# Computed maximum atomic spin moment and substitution energy: gallium-doped crystals

For this exercise we took 16 gallium-doped crystals and calculated their maximum atomic spin moment and substitution energy with PBE, using VASP 6.6.1. The results are in the table.

| crystal | crystal structure | defect | max. spin moment of an atom (μB) | substitution energy (eV) |
|---|---|---|---|---|
| Ba2MnO3 | C2/c | Ga-doped, cell of 24 atoms | 4.14 | 0.109 |
| GeFe2O4 | spinel | Ga-doped, cell of 28 atoms | 3.66 | -0.998 |
| MnZn | CsCl type | Ga-doped, cell of 32 atoms | 3.37 | -0.158 |
| CrNiAs | P-62m | Ga-doped, cell of 27 atoms | 3.02 | 0.464 |
| FeNi3 | I4/mmm | Ga-doped, cell of 32 atoms | 2.82 | -0.654 |
| HfMnBe24 | C2/m | Ga-doped, cell of 26 atoms | 2.47 | 0.543 |
| CoCl2 | I-42d | Ga-doped, cell of 30 atoms | 2.32 | -0.709 |
| VSiC2 | P3m1 | Ga-doped, cell of 36 atoms | 0.60 | 1.134 |
| SnO2 | Pbcn | Ga-doped, cell of 24 atoms | 0.26 | 1.663 |
| TiSnO4 | I-4m2 | Ga-doped, cell of 30 atoms | 0.24 | 1.173 |
| MgZnSe2 | P-4m2 | Ga-doped, cell of 32 atoms | 0.22 | 2.311 |
| HfGeO4 | P6_3mc | Ga-doped, cell of 36 atoms | 0.14 | 2.232 |
| MgZnSn4O10 | Amm2 | Ga-doped, cell of 48 atoms | 0.11 | 1.345 |
| Si3Ge3N8 | R3 | Ga-doped, cell of 28 atoms | 0.10 | 2.662 |
| TiO2 | Fd-3m | Ga-doped, cell of 24 atoms | 0.09 | 6.211 |
| Y2Ge2O7 | Fd-3m | Ga-doped, cell of 44 atoms | 0.06 | 1.615 |

When we sorted the crystals by substitution energy, the maximum atomic spin moment mostly went the other way: where the substitution energy was higher, the maximum atomic spin moment was usually smaller. Not all crystals followed this. Compared with Ga-doped CoCl2, Ga-doped Ba2MnO3 had a higher substitution energy, 0.109 eV against -0.709 eV, and still a larger maximum atomic spin moment, 4.14 μB against 2.32 μB. The tendency did not hold for Ga-doped MgZnSe2 and Ga-doped Y2Ge2O7 either. Although Ga-doped MgZnSe2 had a higher substitution energy (2.311 eV, compared with 1.615 eV for Ga-doped Y2Ge2O7), its maximum atomic spin moment (0.22 μB) was larger than that of Ga-doped Y2Ge2O7 (0.06 μB). Averaged over the 3 crystals that contain manganese, the maximum atomic spin moment was 3.33 μB. Averaged over the others, it was 1.05 μB.

We kept every defect neutral, and we calculated the defect energies for atoms exchanged with the pure elements.